# Calculated change in volume per atom and distance to the site's neighbours: point defects in crystals that contain tellurium

The table below collects the change in volume per atom and distance to the site's neighbours for 12 point defects in crystals that contain tellurium, computed with PBEsol in GPAW 26.7.0.

| crystal | crystal structure | defect | change in volume (%) | mean distance to neighbours (Å) |
|---|---|---|---|---|
| MnZn2NiTe4 | Pmm2 | 25% P, +2% biaxial strain in the (001) plane | -12.40 | 2.3233 |
| LiScTe4 | P2_1/c | P-doped, cell of 24 atoms | -2.51 | 2.5928 |
| MgCd4Te2Se3 | Cm | Ga-doped, cell of 30 atoms | -0.18 | 2.6048 |
| Ge6TeSe2S3 | P3m1 | 16.7% Al | -1.43 | 2.6876 |
| Cd2TeSe | R3m | Sb-doped, cell of 28 atoms | -0.36 | 2.7160 |
| ZnTe | P6_222 | 16.7% Bi | 1.03 | 2.7501 |
| Cd4Te3Se | R3m | Hg-doped, cell of 32 atoms | 0.20 | 2.7532 |
| CdHg2Te3 | C2 | 16.7% Bi | -1.40 | 2.8440 |
| Ge5Te3S2 | Cm | 6.67% Al | -0.50 | 2.8675 |
| Cd6Te2Se3S | P3m1 | Br-doped, cell of 36 atoms | 0.69 | 2.8857 |
| Ag2Te | P2_1/c | Bi-doped, cell of 24 atoms | 0.01 | 2.9535 |
| Sn2TeS | R-3m | Se-doped, cell of 28 atoms | 0.77 | 2.9639 |

Nothing in the table has a change in volume per atom above that of ZnTe with 16.7% Bi, 1.03 %, or below that of MnZn2NiTe4 with 25% P, -12.40 %. Broadly, crystals with a larger change in volume per atom also have a larger distance to the site's neighbours, though not every pair follows this. One exception is ZnTe with 16.7% Bi against Bi-doped Ag2Te: ZnTe with 16.7% Bi has the larger change in volume per atom (1.03 % against 0.01 %), yet its distance to the site's neighbours is smaller, 2.7501 Å against 2.9535 Å.